Calculations with N12-SX in VASP give the mean nearest-neighbour distance and density listed below for 8 crystals of two elements. The mean atomic mass is not a result of the calculations, but follows directly from the formula.

| crystal | mean nearest-neighbour distance (Å) | mean atomic mass (u) | density (g/cm³) |
|---|---|---|---|
| PbSe (zinc blende) | 2.97 | 143.09 | 5.905 |
| TiTa (CsCl type) | 2.85 | 114.41 | 10.705 |
| TaP (I4_1md) | 2.52 | 105.96 | 11.215 |
| TaP (WC type) | 2.53 | 105.96 | 11.198 |
| GaAs (zinc blende) | 2.46 | 72.32 | 5.208 |
| WO3 (P4/nmm) | 1.83 | 57.96 | 6.943 |
| Al2Ru (Fddd) | 2.57 | 51.68 | 6.282 |
| TiO2 (rutile) | 1.94 | 26.62 | 4.285 |

Among these crystals, the mean nearest-neighbour distance of PbSe is the largest, at 2.97 Å. That of WO3 is the smallest, at 1.83 Å. On the whole, a higher mean atomic mass goes together with a larger mean nearest-neighbour distance in this table. One exception concerns TaP (I4_1md) and Al2Ru. The mean atomic mass is higher for TaP (I4_1md) (105.96 u) than for Al2Ru (51.68 u), while the mean nearest-neighbour distance of TaP (I4_1md), at 2.52 Å, is smaller than that of Al2Ru, at 2.57 Å.